## Fermi velocity and density of states near the Fermi level across crystals of space group P4/mmm

We now look at 11 crystals of space group P4/mmm. Their Fermi velocity and density of states near the Fermi level, as given below, come from WC calculations carried out in GPAW 26.7.0. We take the crystal structures as relaxed earlier with PBEsol. The mean atomic mass is not a calculated result. It follows directly from the chemical formula.

| crystal | mean Fermi velocity (×10⁵ m/s) | mean atomic mass (u) | DOS within 0.2 eV of the Fermi level (states/eV per atom) |
|---|---|---|---|
| FeCo2Pt | 3.19 | 92.20 | 1.03 |
| TaRhRu2 | 4.69 | 121.50 | 0.96 |
| TaVP2 | 3.70 | 73.46 | 0.94 |
| FeCo2Pd | 3.45 | 70.03 | 0.91 |
| TaNiSi2 | 3.90 | 73.95 | 0.62 |
| In2SbP | 7.56 | 95.59 | 0.57 |
| TaVC2 | 5.25 | 63.98 | 0.50 |
| TiAl2Cu | 4.60 | 41.34 | 0.45 |
| SrIn2Ag | 6.94 | 106.28 | 0.36 |
| TaNbC2 | 8.64 | 74.47 | 0.34 |
| CdSnSe2 | 7.30 | 97.27 | 0.20 |

Among these crystals, TaNbC2 has the highest Fermi velocity, at 8.64 ×10⁵ m/s, and FeCo2Pt the lowest Fermi velocity, at 3.19 ×10⁵ m/s. There is a general tendency for the density of states near the Fermi level to be lower in crystals whose Fermi velocity is higher. An exception appears with TaRhRu2 and FeCo2Pd. The density of states near the Fermi level of TaRhRu2 is higher (0.96 states/eV per atom, against 0.91 states/eV per atom for FeCo2Pd), even though TaRhRu2 has the higher Fermi velocity (4.69 ×10⁵ m/s, against 3.45 ×10⁵ m/s). In2SbP and TiAl2Cu form a further exception. The Fermi velocity of In2SbP is higher (7.56 ×10⁵ m/s against 4.60 ×10⁵ m/s for TiAl2Cu), while the density of states near the Fermi level of In2SbP is higher, with 0.57 states/eV per atom against 0.45 states/eV per atom.